Crystals that contain tin: volume per atom and formation energy

For 9 crystals that contain tin, the volume per atom and formation energy were calculated with VASP at the PBEsol level and are given in the table.

| crystal | structure | volume per atom (Å³) | formation energy (eV/atom) |
|---|---|---|---|
| Ge3Sn3P5N3 | P-6 | 19.57 | 0.35 |
| GeSnTe4 | I-4 | 33.78 | 0.00 |
| NiCuSn2 | P-6m2 | 17.45 | -0.20 |
| Ru2Sn3 | P-4c2 | 18.81 | -0.20 |
| AgAuPd2Sn2 | P-3m1 | 17.60 | -0.31 |
| PtSnBi2O6 | R-3 | 14.29 | -1.03 |
| GeSn2O3 | P2_1/m | 16.19 | -1.30 |
| MgSnO3 | Pca2_1 | 10.99 | -2.14 |
| Sr3Hf2SnO9 | Cmmm | 13.63 | -3.10 |

A larger volume per atom usually goes together with a higher formation energy in this table. GeSnTe4 has a larger volume per atom than Ge3Sn3P5N3 (33.78 Å³ against 19.57 Å³), but its formation energy is lower (0.00 eV/atom against 0.35 eV/atom). Of the crystals in the table, 4 contain oxygen. Their mean formation energy is -1.89 eV/atom, while that of the others is -0.07 eV/atom. The formation energy is highest for Ge3Sn3P5N3 (0.35 eV/atom) and lowest for Sr3Hf2SnO9 (-3.10 eV/atom).